Calculated density, transverse speed of sound and Poisson's ratio of crystals of space group P3m1

Listed here are 13 crystals of space group P3m1 with their density, transverse speed of sound and Poisson's ratio. All values were calculated with PET-OMat-S in UPET 0.3.1.

| crystal | density (g/cm³) | transverse speed of sound (km/s) | Poisson's ratio |
|---|---|---|---|
| W3MoN4 | 12.3 | 2.52 | 0.377 |
| Ga2InBAs4 | 5.2 | 2.52 | 0.279 |
| Mg3HgS4 | 3.5 | 2.30 | 0.347 |
| Mg3Hg3SeS5 | 4.9 | 1.87 | 0.347 |
| Al3AsPN | 3.1 | 3.47 | 0.314 |
| NbGe2B | 5.9 | 2.33 | 0.332 |
| WPN | 10.1 | 3.66 | 0.268 |
| LiNiSeS | 4.7 | 2.56 | 0.281 |
| GaIn2As2P | 5.0 | 2.40 | 0.272 |
| AlCu7Ag8 | 9.1 | 1.86 | 0.363 |
| Cd2PCl | 4.1 | 1.57 | 0.320 |
| Si4GeC | 3.2 | 4.21 | 0.250 |
| CoNi3Cu8Ag4 | 9.3 | 2.26 | 0.342 |

Among these crystals, the highest transverse speed of sound belongs to Si4GeC, at 4.21 km/s, and the lowest to Cd2PCl, at 1.57 km/s. There is a tendency for the Poisson's ratio to be lower where the transverse speed of sound is higher.

This does not hold for W3MoN4 and Cd2PCl. The transverse speed of sound of W3MoN4 is higher (2.52 km/s against 1.57 km/s), while its Poisson's ratio is higher (0.377 against 0.320). Averaged over the 3 crystals that contain nitrogen, the transverse speed of sound is 3.22 km/s, compared with 2.39 km/s for the rest.